**Aluminium-doped crystals that contain arsenic: gap between filled and empty levels and distance to the site's neighbours**

This table holds gap between filled and empty levels and distance to the site's neighbours of 9 aluminium-doped crystals that contain arsenic. None of it is measured. I calculated everything with PBE in GPAW 26.7.0.

\begin{tabular}{lrrrr}
\hline
crystal & crystal structure & defect & gap between filled and empty levels (eV) & mean distance to neighbours (Å) \\
\hline
BAs & – & Al-doped, sheet, cell of 32 atoms & 1.11 & 2.36 \\
Ga3AsP2 & P3m1 & Al-doped, cell of 24 atoms & 0.96 & 2.40 \\
GaAs & zinc blende & Al-doped, cell of 32 atoms & 0.24 & 2.48 \\
GaBAs2 & R3m & Al-doped, cell of 28 atoms & 0.19 & 2.40 \\
GaIn2SbAs2 & P3m1 & Al-doped, cell of 24 atoms & 0.00 & 2.63 \\
Ga3BiAs2 & Cm & Al-doped, cell of 24 atoms & 0.00 & 2.62 \\
CaZn2As2 & P-3m1 & Al-doped, cell of 30 atoms & 0.00 & 2.52 \\
ZnGeAs2 & I-42d & Al-doped, cell of 32 atoms & 0.00 & 2.51 \\
BeSnAs2 & R3m & Al-doped, cell of 28 atoms & 0.00 & 2.47 \\
\hline
\end{tabular}

Al-doped GaIn2SbAs2 has the largest distance to the site's neighbours in the table, 2.63 Å. Al-doped BAs has the smallest, 2.36 Å. The distance to the site's neighbours and the gap between filled and empty levels tend to move in opposite directions here. Compare Al-doped GaAs and Al-doped GaBAs2. The distance to the site's neighbours of Al-doped GaAs is larger (2.48 Å against 2.40 Å), but its gap between filled and empty levels, 0.24 eV, is larger than that of Al-doped GaBAs2, 0.19 eV.